The table below lists the maximum atomic spin moment and degree of spin polarisation near the Fermi level of 12 crystals that contain nickel. All values were calculated with PBE in SIESTA. The crystal structures themselves come from an earlier relaxation with PBEsol, a separate method.

```
crystal             max. spin moment of an atom (μB)  degree of spin polarisation (%)
Al3CoNiRh (P4mm)                                0.46                               16
CoNi2Ru (P-6m2)                                 1.74                               34
Co2Ni3Pd2Pt (Pmm2)                              1.91                               77
Fe2Ni (I4/mmm)                                  2.48                               34
Fe2Ni3 (R-3m)                                   2.50                               63
Fe2Co3Ni3 (Pmmm)                                2.63                               61
FeCo4Ni3 (P-4m2)                                2.67                               64
Fe5Co4Ni (P4/mmm)                               2.73                               68
Fe3Ni2Pt (P3m1)                                 2.81                               63
Mn2CoNi5 (Pmmm)                                 2.85                               20
FeNi6Pt (P4/mmm)                                2.90                               65
MnNi2Sb (Heusler)                               3.68                               12
```

- For this set of crystals, there is no clear link between the degree of spin polarisation near the Fermi level and the maximum atomic spin moment.
- Of all the crystals in the table, MnNi2Sb has the largest maximum atomic spin moment, 3.68 μB, and Al3CoNiRh has the smallest, 0.46 μB.
- The crystals that contain cobalt, 7 in all, have a mean maximum atomic spin moment of 2.14 μB, while the other crystals have a mean of 2.87 μB.